### Computed band gaps, crystals that contain yttrium

I ran LDA calculations in SIESTA 5.4.2 for 9 crystals that contain yttrium and collected their band gaps in the table below. Before these calculations I had relaxed all crystal structures with PBE. The mean atomic mass column comes straight from the formula, not from the calculations.

| crystal | structure | band gap (eV) | mean atomic mass (u) |
|---|---|---|---|
| YMgScO4 | Aem2 | 3.5 | 31.7 |
| Y3InN4 | R-3m | 0.8 | 54.7 |
| Y3GaN4 | R-3m | 0.6 | 49.1 |
| Y2Sc2InN5 | R3m | 0.5 | 45.3 |
| Y3Ga2N5 | R-3m | 0.4 | 47.6 |
| Y3AlN4 | R-3m | 0.3 | 43.7 |
| YZr2Ti | P3m1 | 0.0 | 79.8 |
| YZrS2 | R-3m | 0.0 | 61.1 |
| YZr2Al3Ni3 | Imm2 | 0.0 | 58.7 |

- On the whole, the band gap is smaller where the mean atomic mass is higher.
- Y3InN4 and Y3AlN4 go against this. Y3InN4 has the higher mean atomic mass of the two, 54.7 u compared with 43.7 u, but its band gap, 0.8 eV, is larger than the 0.3 eV of Y3AlN4.
- Averaged over the 3 crystals that contain zirconium, the band gap is 0.0 eV. For the rest it is 1.0 eV.